### Crystals of space group P6_3/m: calculated electronic permittivity, maximum zone-centre phonon frequency without LO shift, minimum direct gap and birefringence

We calculate the electronic permittivity, maximum zone-centre phonon frequency without LO shift, minimum direct gap and birefringence of 6 crystals of space group P6_3/m with PBE, using VASP 6.6.1, and collect the results in the table below.

```
crystal  electronic relative permittivity  max. phonon at Γ, no LO shift (cm⁻¹)  minimum direct gap (eV)  birefringence, extraordinary less ordinary index
LaI3                                  5.4                                   119                      2.2                                            0.1371
LaBr3                                 4.4                                   148                      3.1                                            0.1110
LaCl3                                 3.7                                   240                      3.9                                            0.0924
Si3N4                                 4.3                                  1027                      4.4                                            0.0203
SiAs2O7                               3.2                                  1036                      2.9                                           −0.0014
SiP2O7                                2.6                                  1232                      5.8                                            0.0028
```

The minimum direct gap ranges from 2.2 eV for LaI3 up to 5.8 eV for SiP2O7. Sort the table by maximum zone-centre phonon frequency without LO shift, and the minimum direct gap mostly increases along with it. Compare SiAs2O7 and LaCl3: the maximum zone-centre phonon frequency without LO shift is 1036 cm⁻¹ for SiAs2O7 and 240 cm⁻¹ for LaCl3, while the minimum direct gap is 2.9 eV and 3.9 eV. So SiAs2O7 has the higher maximum zone-centre phonon frequency without LO shift but a smaller minimum direct gap.